Band gaps of crystals that contain scandium

This table gives band gaps for 10 crystals that contain scandium. Calculations done in Quantum ESPRESSO 7.5 at the PBEsol level. Crystal structures: relaxed with PBE first. The values here were calculated on those. Not computed: mean atomic mass. It is fixed by the formula.

| crystal | mean atomic mass (u) | band gap (eV) |
|---|---|---|
| YScTi2O6 (P3m1) | 32.56 | 0.00 |
| ScNb3Al12 (P4mm) | 40.47 | 0.00 |
| YSc4N5 (R-3m) | 33.88 | 0.00 |
| Sc3AlN4 (C2/m) | 27.23 | 0.27 |
| YSc2InN4 (Pmm2) | 43.71 | 0.69 |
| ScGaAu2S4 (P-3m1) | 79.61 | 0.72 |
| ScAlInN3 (P-3m1) | 38.13 | 0.92 |
| ScInO3 (R-3c) | 41.55 | 1.81 |
| ScIn3O6 (R32) | 48.54 | 1.89 |
| ScGaIn2O6 (R-3) | 44.03 | 2.02 |

Most crystals here follow one pattern. The higher the mean atomic mass, the larger the band gap. A few break it. Compare ScNb3Al12 and Sc3AlN4. ScNb3Al12 has the higher mean atomic mass, 40.47 u against 27.23 u. But its band gap is smaller, 0.00 eV against 0.27 eV.